The table lists the volume per atom and elastic constant C13 of 11 crystals of space group P3m1, which we calculate with MACE-MPA-0 in MACE 0.3.16. The mean atomic mass is fixed by the formula and needs no calculation.

| crystal | volume per atom (Å³) | C13 (GPa) | mean atomic mass (u) |
|---|---|---|---|
| NbRuCN | 11.05 | 88.80 | 55.00 |
| YAuTeO | 23.51 | 29.13 | 107.37 |
| CuAg2Bi | 20.83 | 57.20 | 122.07 |
| Si20Sn3C | 21.12 | 42.04 | 38.74 |
| HfSi3Ge2C2 | 15.08 | 79.61 | 54.00 |
| In2BAsP2 | 22.48 | 52.83 | 62.89 |
| Ti2NiCN2 | 9.32 | 104.18 | 32.41 |
| CaTiTeO2 | 16.60 | 53.59 | 49.51 |
| Mg3Cd3SeS5 | 25.43 | 34.39 | 54.12 |
| Ni2Ru5Si2Ge2 | 13.71 | 144.72 | 74.92 |
| MnCdAsI | 26.29 | 19.44 | 92.29 |

In most cases, the crystal with the higher elastic constant C13 has the smaller volume per atom. Compared with CaTiTeO2, CuAg2Bi has a higher elastic constant C13 (57.20 GPa against 53.59 GPa) but a larger volume per atom (20.83 Å³ against 16.60 Å³), contrary to the trend. With 144.72 GPa, Ni2Ru5Si2Ge2 tops the table in elastic constant C13, and MnCdAsI comes last with 19.44 GPa.